Notes on crystals of three elements: longitudinal speed of sound, phonon-limited resistivity at 300 K and electron mean free path at 300 K

We consider 8 crystals of three elements. Their longitudinal speed of sound, phonon-limited resistivity at 300 K and electron mean free path at 300 K were computed in the unnamed code at the PBEsol level and are listed below.

```
crystal   structure  longitudinal speed of sound (km/s)  resistivity from phonons at 300 K (μΩ cm)  electron mean free path at 300 K (nm)
PtSnSb       Pmn2_1                                3.79                                         20                                     10
In2Ni3Cu      P-6m2                                4.91                                         12                                     13
NiCu2Ag      P4/mmm                                4.93                                          3                                     30
NiPtMo2        Pmm2                                5.84                                         20                                      5
TaW2Si6        Fmmm                                6.82                                         17                                     13
Mo2BAs        P-6m2                                6.99                                         21                                      7
VW2N3           R32                                7.27                                         14                                      5
NbMoN2         Pnnm                                8.38                                         26                                      3
```

An inverse trend is visible. Crystals with a longer electron mean free path at 300 K mostly show a lower longitudinal speed of sound. NiCu2Ag is an exception. Its electron mean free path at 300 K is longer than that of PtSnSb (30 nm against 10 nm). Yet its longitudinal speed of sound, 4.93 km/s, is higher than that of PtSnSb, 3.79 km/s. At the top of the range lies NbMoN2, with a longitudinal speed of sound of 8.38 km/s. At the bottom lies PtSnSb, with 3.79 km/s. The mean longitudinal speed of sound is 7.07 km/s among the 3 crystals that contain molybdenum. It is 5.54 km/s among all other entries.